The table below lists the formation energy, density of states near the Fermi level and net spin moment per atom of 8 crystals of space group P-6m2 that contain germanium, all calculated with PBEsol in VASP.

| crystal | formation energy (eV/atom) | DOS within 0.2 eV of the Fermi level (states/eV per atom) | net moment per atom (μB) |
|---|---|---|---|
| Co2Ni2SiGe | -0.38 | 0.690 | 0.079 |
| MnGa2GeO6 | -1.58 | 0.153 | 0.443 |
| VPt4Ge | -0.30 | 0.952 | 0.170 |
| Sc2CoGeN4 | -0.61 | 0.467 | 0.271 |
| Co4PtGe | 0.00 | 1.181 | 0.901 |
| Co2Pd2SiGe | -0.24 | 0.735 | 0.169 |
| Mn2CoNiGe2 | -0.25 | 0.765 | 0.929 |
| Co2Pt2GePb | 0.19 | 0.914 | 0.474 |

The highest formation energy we found belongs to Co2Pt2GePb, at 0.19 eV/atom. The lowest belongs to MnGa2GeO6, at -1.58 eV/atom. Crystals with a higher density of states near the Fermi level mostly also have a higher formation energy. VPt4Ge and Co2Pd2SiGe depart from this pattern. The density of states near the Fermi level is higher for VPt4Ge (0.952 states/eV per atom) than for Co2Pd2SiGe (0.735 states/eV per atom), yet the formation energy of VPt4Ge, at -0.30 eV/atom, is lower than the -0.24 eV/atom found for Co2Pd2SiGe.